### Computed values: Young's modulus, elastic constant C11 and minimum direct gap of crystals that contain bromine

The table covers 9 crystals that contain bromine. Its columns give the Young's modulus, elastic constant C11 and minimum direct gap, computed with WC in SIESTA.

```
crystal             Young's modulus (GPa)  C11 (GPa)  minimum direct gap (eV)
In2BrCl (R-3m)                      16.43         33                    0.988
Cs2IBr (Heusler)                    19.14         29                    4.219
Tl2BrCl (R-3m)                      21.94         36                    2.041
CsPbBr2Cl (P4/mmm)                  25.28         57                    1.525
CsBr (CsCl type)                    26.47         34                    4.681
Cs2AgBiBr6 (Fm-3m)                  26.74         51                    2.227
Cs2BrCl (Heusler)                   30.58         39                    4.926
Cs2AgAsBr6 (Fm-3m)                  33.10         55                    1.768
Sr2AsBr (R-3m)                      48.52         65                    1.422
```

The elastic constant C11 ranges from 29 GPa for Cs2IBr to 65 GPa for Sr2AsBr. Here elastic constant C11 and Young's modulus mostly rise together. A higher elastic constant C11 usually comes with a higher Young's modulus. CsPbBr2Cl is an exception. Its elastic constant C11 is higher than that of Cs2BrCl (57 GPa against 39 GPa). Yet its Young's modulus is lower: 25.28 GPa against 30.58 GPa.